# Density and mean nearest-neighbour distance of crystals of space group P-4m2

We calculated density and mean nearest-neighbour distance for 13 crystals of space group P-4m2 with HSE06, using the unnamed plane-wave code, and put the results in the table below. Just to be clear, the mean atomic mass comes from the formula, not from the calculations.

| crystal | density (g/cm³) | mean atomic mass (u) | mean nearest-neighbour distance (Å) |
|---|---|---|---|
| CuInS2 | 4.675 | 60.62 | 2.38 |
| NbAl2W5 | 14.262 | 133.26 | 2.56 |
| GeSiC2 | 4.689 | 31.18 | 1.91 |
| SiGe2Sn | 4.888 | 73.01 | 2.49 |
| Ga3CuP2Te2 | 5.154 | 73.73 | 2.46 |
| In2Au2SnSb | 9.633 | 144.01 | 2.88 |
| ZnGeP2 | 4.135 | 49.99 | 2.35 |
| Al3AgAs2Te2 | 4.626 | 74.23 | 2.56 |
| In3AgAs2Se2 | 5.554 | 95.01 | 2.64 |
| ZnGaN2 | 5.796 | 40.78 | 1.95 |
| Ga3CuP2S2 | 4.202 | 49.85 | 2.34 |
| Al2AsP | 3.060 | 39.96 | 2.40 |
| Ga3CuP2Se2 | 4.812 | 61.58 | 2.39 |

In most cases, a crystal with a higher mean atomic mass also has a larger mean nearest-neighbour distance. One exception is ZnGeP2 against Al2AsP: ZnGeP2 has the higher mean atomic mass (49.99 u versus 39.96 u), but its mean nearest-neighbour distance is smaller, 2.35 Å versus 2.40 Å. The range of mean nearest-neighbour distance runs from 1.91 Å for GeSiC2 up to 2.88 Å for In2Au2SnSb.